## Mean nearest-neighbour distance, density of states near the Fermi level and formation energy computed for crystals of space group P3m1

For 6 crystals of space group P3m1 I have put together the mean nearest-neighbour distance, density of states near the Fermi level and formation energy below. None of these numbers are measured. They come from rev-vdW-DF2 calculations run in VASP 6.6.1.

<table>
<tr><th>crystal</th><th>mean nearest-neighbour distance (Å)</th><th>DOS within 0.2 eV of the Fermi level (states/eV per atom)</th><th>formation energy (eV/atom)</th></tr>
<tr><td>TaNbTe3Se</td><td>2.739</td><td>1.0</td><td>-0.47</td></tr>
<tr><td>HfWSnSe6</td><td>2.652</td><td>0.2</td><td>-0.59</td></tr>
<tr><td>Zr2Mo3Sn2C3</td><td>2.292</td><td>0.7</td><td>0.45</td></tr>
<tr><td>Al2CuGeSe5</td><td>2.563</td><td>0.4</td><td>-0.51</td></tr>
<tr><td>TaMoTe3S</td><td>2.660</td><td>0.6</td><td>-0.49</td></tr>
<tr><td>Ta2SnSe4S2</td><td>2.611</td><td>0.6</td><td>-0.60</td></tr>
</table>

Zr2Mo3Sn2C3 has the highest formation energy in the table, at 0.45 eV/atom. The lowest formation energy belongs to Ta2SnSe4S2, at -0.60 eV/atom. There is a tendency for a higher density of states near the Fermi level to go with a higher formation energy. It is a tendency, not a strict rule. The tendency does not hold for Ta2SnSe4S2 and Al2CuGeSe5. Although Ta2SnSe4S2 has a higher density of states near the Fermi level (0.6 states/eV per atom against 0.4 states/eV per atom), its formation energy (-0.60 eV/atom) is lower than that of Al2CuGeSe5 (-0.51 eV/atom). Keep in mind that calculations like these don't tell us whether all of these crystals can actually be made. Some of them exist only on paper.